# Results for crystals of the Cu3Au type: volume per atom and density

I ran PBE+D3(BJ) calculations in CP2K for 9 crystals of the Cu3Au type, and the table gives the resulting volume per atom and density. The mean atomic mass was not a result of the calculations but followed from the formula.

```
crystal	volume per atom (Å³)	density (g/cm³)	mean atomic mass (u)
NaPb3	28.8	9.296	161
CaPb3	29.1	9.428	165
SrPb3	31.5	9.361	177
SrGa3	22.3	5.530	74
Ag3Au	16.9	12.805	130
BaPb3	33.5	9.410	190
LaPb3	29.7	10.625	190
SrSn3	28.3	6.498	111
InAg3	18.0	10.103	110
```

The smallest volume per atom belonged to Ag3Au (16.9 Å³) and the largest volume per atom to BaPb3 (33.5 Å³). There was a general tendency for a higher mean atomic mass to go with a larger volume per atom.

One exception was Ag3Au: its mean atomic mass was higher than that of SrGa3 (130 u against 74 u), yet its volume per atom was smaller (16.9 Å³ against 22.3 Å³). SrSn3 and InAg3 had nearly the same mean atomic mass (111 u and 110 u) but clearly different volume per atom: 28.3 Å³ against 18.0 Å³. For the 5 crystals that contain lead, the volume per atom averaged 30.5 Å³, compared with 21.4 Å³ for the remaining ones.